**Minimum direct gaps for crystals that contain thallium**

We calculated the minimum direct gaps for 9 crystals that contain thallium with G0W0@PBE in ABINIT, and the results are listed below. A different method, PBE, was used earlier to relax the crystal structures. The mean atomic mass in the table is not a result of the calculations. It follows directly from the chemical formula.

```
crystal                    minimum direct gap (eV)  mean atomic mass (u)
TlClO4 (F-43m)                                7.05                 50.64
CsTlCl2 (P-3m1)                               5.68                102.05
TlCl (zinc blende)                            5.31                119.91
CsTlBr2 (P-3m1)                               5.02                124.27
KTlI2 (P4/mmm)                                4.21                124.32
Tl2BrCl (P4/mmm)                              3.27                131.03
CsTlI2 (P-3m1)                                4.51                147.77
CsTlI2 (P4/mmm)                               4.20                147.77
TlPbI3 (cubic perovskite)                     2.06                158.46
```

There is a tendency here: a larger minimum direct gap usually goes along with a lower mean atomic mass. Here is one case that does not fit: the minimum direct gap is 4.51 eV for CsTlI2 (P-3m1) and 3.27 eV for Tl2BrCl, while the mean atomic mass is 147.77 u for CsTlI2 (P-3m1) and 131.03 u for Tl2BrCl, so CsTlI2 (P-3m1) has the higher mean atomic mass of the two. The largest minimum direct gap belongs to TlClO4 (7.05 eV), and the smallest to TlPbI3 (2.06 eV).